Calculated effective hole mass and band gap of crystals of three elements

We report the effective hole mass and band gap of 14 crystals of three elements, calculated at the PBEsol level with CP2K. All structures had been relaxed with LDA before these calculations. The mean atomic mass comes from the formula alone and needs no calculation.

```
crystal    structure  hole mass (mₑ)  mean atomic mass (u)  band gap (eV)
Ge5Te4S           Cm             0.1                    91           0.34
Al3Sb2As        Imm2             0.2                    67           0.92
MgZnSe2       P6_3mc             0.3                    62           1.56
MgZn2S3           Cc             0.4                    42           2.46
Ba3Sn2As4     P2_1/c             1.1                   105           0.58
Si2GeN4           Pm             1.1                    26           3.94
ScNbO4         P-4m2             1.2                    34           1.76
ZrGeO4          Pmmn             1.7                    38           1.35
Ta3NbO10          Pm             1.9                    57           1.91
Ta3SbO10        Pmm2             1.9                    59           1.29
ScAlO3          C2/m             2.0                    24           3.98
SiGeO4          P2_1             2.4                    27           4.22
Sr2CaF6        P-3m1             3.0                    37           7.03
AlGaO3          C2/m             4.0                    29           3.25
```

In this set, the effective hole mass spans 0.1 mₑ (Ge5Te4S) to 4.0 mₑ (AlGaO3). As a general tendency, the band gap is larger in crystals whose effective hole mass is larger. An exception appears for Ta3SbO10 and MgZn2S3, where Ta3SbO10 has the larger effective hole mass (1.9 mₑ against 0.4 mₑ) but a smaller band gap (1.29 eV against 2.46 eV). The 7 crystals that contain oxygen have a mean effective hole mass of 2.2 mₑ, compared with 0.9 mₑ for the rest.